## Calculated maximum gap near the Fermi level and defect formation energy for cadmium vacancies in crystals that contain tellurium

I ran PBEsol calculations in the unnamed plane-wave code for 9 cadmium vacancies in crystals that contain tellurium and collected their maximum gap near the Fermi level and defect formation energy in the table below.

| crystal | crystal structure | defect | max. gap near the Fermi level (eV) | defect formation energy (eV) |
|---|---|---|---|---|
| Zn5Cd5Te8S2 | Cm | Cd vacancy (site 4 of 5), cell of 39 atoms | 0.3 | 2.1 |
| ZnCd3Te2S2 | Cmm2 | Cd vacancy (site 1 of 2), cell of 31 atoms | 0.3 | 2.3 |
| Cd2TeSe | C222 | Cd vacancy, −3.6% biaxial strain in the (110) plane, cell of 31 atoms | 0.5 | 2.4 |
| Cd5TeSeS3 | R3m | Cd vacancy (site 4 of 5), cell of 29 atoms | 0.6 | 3.5 |
| ZnCd2TeSe2 | Cm | Cd vacancy (site 4 of 4), cell of 35 atoms | 0.7 | 2.7 |
| CdTe | wurtzite | Cd vacancy, cell of 35 atoms | 0.8 | 2.5 |
| Cd5TeSe2S2 | I-4m2 | Cd vacancy (next to 4 S), cell of 29 atoms | 0.9 | 3.7 |
| Zn2Cd3TeS4 | I-4m2 | Cd vacancy (next to 4 S), cell of 29 atoms | 1.1 | 3.5 |
| MgCdTe2 | P3m1 | Cd vacancy, cell of 35 atoms | 1.4 | 2.8 |

The data show a positive link between maximum gap near the Fermi level and defect formation energy, although some crystals may not follow it. I find that the Cd vacancy in CdTe and the Cd vacancy in Cd5TeSeS3 break the tendency. The Cd vacancy in CdTe has the larger maximum gap near the Fermi level (0.8 eV to 0.6 eV), while its defect formation energy, 2.5 eV, is lower than that of the Cd vacancy in Cd5TeSeS3, 3.5 eV.

I treat the defects as neutral, with energies for exchanging atoms with the pure elements.